Crystals that contain molybdenum: computed Debye temperature, Poisson's ratio and mean nearest-neighbour distance

For 18 crystals that contain molybdenum, the Debye temperature, Poisson's ratio and mean nearest-neighbour distance given here come from PBEsol calculations run in VASP.

\begin{tabular}{lrrr}
\hline
crystal & elastic Debye temperature (K) & Poisson's ratio & mean nearest-neighbour distance (Å) \\
\hline
Ta2Mo (P-3m1) & 275 & 0.368 & 2.753 \\
K3Mo2ClO7 (P6\_3/mmc) & 234 & 0.327 & 2.120 \\
W5Mo3 (R32) & 376 & 0.315 & 2.585 \\
W2MoN3 (P-6m2) & 536 & 0.311 & 2.161 \\
TaMo3 (Fm-3m) & 406 & 0.310 & 2.739 \\
AlWMo (I4mm) & 400 & 0.301 & 2.673 \\
WMo3 (P4/mmm) & 437 & 0.300 & 2.716 \\
Cd6Mo (Fm-3m) & 259 & 0.299 & 2.959 \\
W3Mo (P4/mmm) & 392 & 0.295 & 2.728 \\
Co2Mo (cubic Laves) & 536 & 0.283 & 2.440 \\
AlMo3 (Pm-3n) & 519 & 0.270 & 2.535 \\
TaMoN2 (Pmm2) & 617 & 0.267 & 2.186 \\
PtRhMo2 (Pmm2) & 470 & 0.266 & 2.723 \\
Nb2Mo3N5 (P-6m2) & 726 & 0.266 & 2.178 \\
TaMoN (P4/nmm) & 536 & 0.265 & 2.169 \\
NbMo3N4 (P-6m2) & 781 & 0.237 & 2.160 \\
TaAl5CuMo (P4/mmm) & 507 & 0.235 & 2.673 \\
MoSiGe (P3\_212) & 573 & 0.222 & 2.596 \\
\hline
\end{tabular}

A higher Debye temperature generally goes with a lower Poisson's ratio across these crystals. The tendency does not hold for W2MoN3 and W3Mo. With a higher Debye temperature (536 K against 392 K), W2MoN3 still has a higher Poisson's ratio (0.311 against 0.295). TaMoN2 and TaAl5CuMo likewise break the trend. The Debye temperature of TaMoN2 is higher, at 617 K compared with 507 K, whereas its Poisson's ratio is higher: 0.267 against 0.235 for TaAl5CuMo. Among these crystals, the highest Poisson's ratio belongs to Ta2Mo and the lowest Poisson's ratio to MoSiGe.